The following values of electron affinity and band gap were computed for 10 films that contain germanium. All calculations were performed with r2SCAN in GPAW 26.7.0.

<table>
<tr><th>crystal</th><th>crystal structure</th><th>film</th><th>electron affinity (eV)</th><th>band gap (eV)</th></tr>
<tr><td>Si2Ge3Sn(100)</td><td>I-4m2</td><td>4.1 Å, H-capped</td><td>3.12</td><td>1.668</td></tr>
<tr><td>GeSnN2(010)</td><td>Ima2</td><td>7.7 Å</td><td>3.34</td><td>1.419</td></tr>
<tr><td>SiGeO4(001)</td><td>P-42_1m</td><td>16.7 Å</td><td>5.00</td><td>1.641</td></tr>
<tr><td>GeSn(10-10)</td><td>wurtzite</td><td>3.7 Å, H-capped</td><td>3.38</td><td>1.592</td></tr>
<tr><td>GeO2(001)</td><td>P4_12_12</td><td>5.4 Å</td><td>5.60</td><td>2.786</td></tr>
<tr><td>TiGeO4(010)</td><td>Cmmm</td><td>9.8 Å</td><td>6.61</td><td>1.157</td></tr>
<tr><td>SiGe(10-10)</td><td>P6_3mc</td><td>6.8 Å, H-capped</td><td>3.46</td><td>1.242</td></tr>
<tr><td>Ca2Ge(010)</td><td>Pnma</td><td>7.2 Å</td><td>3.04</td><td>0.230</td></tr>
<tr><td>SiGe2(100)</td><td>C2/m</td><td>11.9 Å, H-capped</td><td>3.29</td><td>1.223</td></tr>
<tr><td>ZrSiGe2O8(100)</td><td>Cmmm</td><td>9.3 Å</td><td>5.70</td><td>1.464</td></tr>
</table>

Of the crystals listed, GeO2(001) has the largest band gap (2.786 eV), while Ca2Ge(010) has the smallest band gap (0.230 eV). No clear relation between the band gap and the electron affinity can be seen in this table. The crystals Si2Ge3Sn(100) and SiGeO4(001) have nearly the same band gap (1.668 eV and 1.641 eV), yet their values of electron affinity differ clearly: 3.12 eV against 5.00 eV.